Maximum shift of a host atom and maximum gap near the Fermi level in point defects in crystals that contain tin

What follows is a table of 12 point defects in crystals that contain tin. For each, the maximum shift of a host atom and maximum gap near the Fermi level come from calculations with r2SCAN, carried out in VASP.

```
crystal    crystal structure                                                       defect  max. shift of a host atom (Å)  max. gap near the Fermi level (eV)
Sn3N4                  Fd-3m                   Sn vacancy (4-fold site), cell of 27 atoms                           0.14                                 0.4
Si11Sn                    Cm           Sn-on-Si antisite (site 7 of 11), cell of 36 atoms                           0.20                                 0.2
HfSnO4                I4_1md          O vacancy (next to 2 Hf and 1 Sn), cell of 23 atoms                           0.68                                 2.3
ZrTiSn2S8               C2/m                                 Sn vacancy, cell of 23 atoms                           0.85                                 0.7
HfSn3S8                 R-3m                                 Sn vacancy, cell of 23 atoms                           0.82                                 1.2
Ba2ZrSnO6              Fm-3m                          Sn-on-Zr antisite, cell of 40 atoms                           0.02                                 3.6
Si14GeSn               P-42m            Ge-on-Si antisite (site 3 of 5), cell of 32 atoms                           0.03                                 0.5
Si4Ge3Sn                  Cm  Sn-on-Si antisite (next to 2 Ge and 2 Si), cell of 32 atoms                           0.18                                 0.4
Si5SnC6                   C2             C-on-Si antisite (site 1 of 3), cell of 36 atoms                           0.21                                 1.7
HfSnS4                  Imma                          Hf-on-Sn antisite, cell of 24 atoms                           0.07                                 0.5
Ge3SnO8                   P2                    O vacancy (site 3 of 4), cell of 23 atoms                           0.27                                 1.9
SnO2                   I-42d                                 Sn vacancy, cell of 23 atoms                           0.75                                 1.5
```

Among these crystals, no consistent link between the maximum gap near the Fermi level and the maximum shift of a host atom stands out. No crystal here exceeds the Sn vacancy in ZrTiSn2S8 in maximum shift of a host atom, which reaches 0.85 Å, and none falls below the Sn-on-Zr antisite in Ba2ZrSnO6, at 0.02 Å.